### Crystals that contain molybdenum: Fermi velocity and density of states near the Fermi level

We ran WC calculations in Elk 10.4.9 for 9 crystals that contain molybdenum and report their Fermi velocity and density of states near the Fermi level in the following table. The relaxation of the structures was carried out with PBEsol, before the calculations reported here. No calculation was needed for the mean atomic mass, which is given by the formula.

```json
[
  {"crystal": "NiMo2", "structure": "fluorite", "mean Fermi velocity (×10⁵ m/s)": 3.62, "mean atomic mass (u)": 84, "DOS within 0.2 eV of the Fermi level (states/eV per atom)": 1.256},
  {"crystal": "TaMo", "structure": "R-3m", "mean Fermi velocity (×10⁵ m/s)": 5.71, "mean atomic mass (u)": 138, "DOS within 0.2 eV of the Fermi level (states/eV per atom)": 0.911},
  {"crystal": "NbMo", "structure": "R-3m", "mean Fermi velocity (×10⁵ m/s)": 5.91, "mean atomic mass (u)": 94, "DOS within 0.2 eV of the Fermi level (states/eV per atom)": 0.889},
  {"crystal": "TaMoN", "structure": "P3m1", "mean Fermi velocity (×10⁵ m/s)": 5.62, "mean atomic mass (u)": 97, "DOS within 0.2 eV of the Fermi level (states/eV per atom)": 0.606},
  {"crystal": "TaNbMo2", "structure": "P4/mmm", "mean Fermi velocity (×10⁵ m/s)": 7.41, "mean atomic mass (u)": 116, "DOS within 0.2 eV of the Fermi level (states/eV per atom)": 0.593},
  {"crystal": "CuMo3", "structure": "Cu3Au type", "mean Fermi velocity (×10⁵ m/s)": 6.25, "mean atomic mass (u)": 88, "DOS within 0.2 eV of the Fermi level (states/eV per atom)": 0.577},
  {"crystal": "MoN", "structure": "WC type", "mean Fermi velocity (×10⁵ m/s)": 6.37, "mean atomic mass (u)": 55, "DOS within 0.2 eV of the Fermi level (states/eV per atom)": 0.535},
  {"crystal": "MoN", "structure": "NiAs type", "mean Fermi velocity (×10⁵ m/s)": 6.97, "mean atomic mass (u)": 55, "DOS within 0.2 eV of the Fermi level (states/eV per atom)": 0.464},
  {"crystal": "TiMoC2", "structure": "P4/mmm", "mean Fermi velocity (×10⁵ m/s)": 6.26, "mean atomic mass (u)": 42, "DOS within 0.2 eV of the Fermi level (states/eV per atom)": 0.406}
]
```

The Fermi velocity ranges from 3.62 ×10⁵ m/s for NiMo2 to 7.41 ×10⁵ m/s for TaNbMo2. As a rule, the density of states near the Fermi level tends to be lower where the Fermi velocity is higher. Against the tendency, the density of states near the Fermi level of TaNbMo2 is higher than that of TiMoC2 (0.593 states/eV per atom against 0.406 states/eV per atom), even though TaNbMo2 has the higher Fermi velocity (7.41 ×10⁵ m/s against 6.26 ×10⁵ m/s).